Table of distance to the site's neighbours, change in volume per atom and density of states near the Fermi level for point defects in crystals that contain zinc

PBE calculations in VASP 6.6.1 supplied the distance to the site's neighbours, change in volume per atom and density of states near the Fermi level of the 9 point defects in crystals that contain zinc in the following table.

| crystal | crystal structure | defect | mean distance to neighbours (Å) | change in volume (%) | DOS within 0.4 eV of the Fermi level (states/eV per atom) |
|---|---|---|---|---|---|
| Sr2ZnBi2 | Ibam | 12.5% La | 3.38 | -1.145 | 0.200 |
| YZn5 | P6/mmm | 16.7% Lu | 3.27 | -0.401 | 0.331 |
| ZnPt5P | P4/mmm | S-doped, cell of 28 atoms | 2.47 | 0.304 | 0.383 |
| ZnBe4Cu | F-43m | 12.5% Pt | 2.57 | 0.667 | 0.147 |
| ZnGeAsP | R3m | 25% Al | 2.45 | 1.077 | 0.234 |
| Zn2Ag3 | R-3m | Hg-doped, cell of 35 atoms | 2.93 | 1.401 | 0.285 |
| VZn3 | Cu3Au type | In-doped, cell of 32 atoms | 2.78 | 1.743 | 0.519 |
| Zn5Cd | P-6m2 | In-doped, cell of 24 atoms | 2.93 | 3.646 | 0.321 |
| ZnAl4Cu | I422 | Cd-doped, cell of 24 atoms | 2.78 | 4.320 | 0.282 |

Between change in volume per atom and density of states near the Fermi level the table reveals no consistent trend. The density of states near the Fermi level ranges from 0.147 states/eV per atom for ZnBe4Cu with 12.5% Pt to 0.519 states/eV per atom for In-doped VZn3.